Crystals of space group P3m1: electronic permittivity and mean nearest-neighbour distance

This table presents the electronic permittivity and mean nearest-neighbour distance of 13 crystals of space group P3m1. The values were computed with PBE+D3(BJ) using VASP.

| crystal | electronic relative permittivity | mean nearest-neighbour distance (Å) |
|---|---|---|
| Zr3HfP4I4 | 12.22 | 2.682 |
| ScAlO3 | 3.92 | 1.881 |
| HfSeS | 11.08 | 2.579 |
| GaAlP2 | 9.19 | 2.357 |
| ZrPCl | 9.93 | 2.575 |
| PtSnS4 | 10.84 | 2.482 |
| ZrPI | 12.56 | 2.694 |
| Cd2BrCl3 | 3.68 | 2.682 |
| Ga4SeS3 | 6.85 | 2.375 |
| HfAsI | 12.26 | 2.735 |
| MoSnTeO8 | 3.72 | 1.813 |
| Be2PI | 6.51 | 2.178 |
| YScO3 | 4.77 | 2.163 |

At the upper end of the range of electronic permittivities stands ZrPI with 12.56, and at the lower end Cd2BrCl3 with 3.68. As a rule, those crystals whose electronic permittivity is higher also have a mean nearest-neighbour distance that is larger.

An exception is GaAlP2 compared with Cd2BrCl3. Its electronic permittivity is higher: 9.19 versus 3.68. Its mean nearest-neighbour distance is smaller: 2.357 Å versus 2.682 Å. With electronic permittivities of 3.68 and 3.72, Cd2BrCl3 and MoSnTeO8 are almost alike in this respect, whereas their mean nearest-neighbour distances, 2.682 Å and 1.813 Å, are clearly apart. Those 3 crystals in the table that contain oxygen average 4.14 in electronic permittivity, while the others average 9.51.